## Crystals of space group P3m1: estimated Vickers hardness, bulk modulus and elastic constant C44

For 13 crystals of space group P3m1, the estimated Vickers hardness, bulk modulus and elastic constant C44 were calculated with PET-OMAD-S in UPET 0.3.1 and collected in the table below.

| crystal | estimated Vickers hardness (GPa) | bulk modulus (GPa) | C44 (GPa) |
|---|---|---|---|
| Al2InSb3 | 3.8 | 46.4 | 21.6 |
| GeSn | 3.5 | 48.7 | 19.8 |
| AlGa2Sb2As | 4.3 | 53.6 | 25.5 |
| Al2BSb3 | 4.5 | 60.0 | 26.0 |
| Al3SbAsP | 4.9 | 63.5 | 30.1 |
| Ga3SbP2 | 5.4 | 65.9 | 32.8 |
| Al6SbAs4P | 4.9 | 66.4 | 28.6 |
| GaIn2P3 | 5.1 | 68.4 | 29.6 |
| GeSn2C | 4.8 | 72.7 | 32.5 |
| GaAlP2 | 6.4 | 79.6 | 35.3 |
| Ga2BAs3 | 7.0 | 80.0 | 41.4 |
| Si5C | 8.8 | 103.9 | 52.3 |
| Al5GaPN5 | 12.8 | 162.3 | 82.6 |

A higher bulk modulus tended to go with a higher elastic constant C44 in this table. Not every pair followed it. Al6SbAs4P had a higher bulk modulus than Al3SbAsP (66.4 GPa against 63.5 GPa), but an elastic constant C44 of 28.6 GPa, which was lower than the 30.1 GPa of Al3SbAsP. Likewise, GaIn2P3 had a higher bulk modulus than Ga3SbP2, 68.4 GPa compared with 65.9 GPa. Its elastic constant C44, at 29.6 GPa, was nevertheless lower than the 32.8 GPa recorded for Ga3SbP2.